In the table, 13 point defects in crystals that contain sulfur appear with their outward shift of the neighbours, maximum shift of a host atom and gap between filled and empty levels. Each value was calculated with PBEsol in the unnamed code.

| crystal | crystal structure | defect | mean outward shift of neighbours (Å) | max. shift of a host atom (Å) | gap between filled and empty levels (eV) |
|---|---|---|---|---|---|
| MgZnCd2S4 | P3m1 | S vacancy (next to 3 Cd and 1 Zn), cell of 31 atoms | -0.24 | 0.482 | 1.490 |
| ZnHgSeS | P3m1 | S-on-Se antisite (next to 4 Zn), cell of 32 atoms | -0.08 | 0.085 | 0.000 |
| Cd10Se9S | Cm | Se vacancy (site 6 of 9), cell of 39 atoms | -0.28 | 0.801 | 0.934 |
| Cd3SeS2 | Cm | Cd vacancy (site 5 of 6), cell of 35 atoms | -0.14 | 0.293 | 0.000 |
| CoSbS | P2_13 | Sb-on-Co antisite, cell of 24 atoms | 0.28 | 0.373 | 0.091 |
| ZrPtSn2Se4S4 | – | Sn vacancy, sheet, cell of 35 atoms | -0.18 | 1.099 | 0.580 |
| CuIrGeS4 | Imma | S-on-Ir antisite, cell of 28 atoms | 0.11 | 0.147 | 0.000 |
| ZnCd5Se3S3 | P3m1 | Se vacancy (site 2 of 3), cell of 47 atoms | -0.48 | 0.819 | 0.820 |
| Na4SeSO8 | F222 | O vacancy (4-fold site), cell of 27 atoms | -0.23 | 0.297 | 3.757 |
| ZnCd5Te5S | P3m1 | S-on-Te antisite (site 2 of 5), cell of 36 atoms | -0.23 | 0.243 | 0.159 |
| ZrHfTeS3 | – | Te-on-S antisite (site 2 of 3), sheet, cell of 36 atoms | 0.04 | 0.060 | 0.000 |
| Cd3Hg3Te3Se2S | Cm | Te-on-Se antisite, cell of 36 atoms | 0.12 | 0.187 | 0.000 |
| Cd6SeS5 | P3m1 | Cd vacancy (site 4 of 6), cell of 35 atoms | -0.10 | 0.162 | 0.000 |

When the crystals were compared by maximum shift of a host atom and by gap between filled and empty levels, a larger maximum shift of a host atom was mostly matched by a larger gap between filled and empty levels. One exception was the Sn vacancy in ZrPtSn2Se4S4. Its maximum shift of a host atom of 1.099 Å was larger than the 0.297 Å of the O vacancy in Na4SeSO8, but its gap between filled and empty levels of 0.580 eV was smaller than the 3.757 eV of the O vacancy in Na4SeSO8. Although their maximum shifts of a host atom were close (0.293 Å for the Cd vacancy in Cd3SeS2, 0.297 Å for the O vacancy in Na4SeSO8), the gaps between filled and empty levels differed clearly: 0.000 eV against 3.757 eV.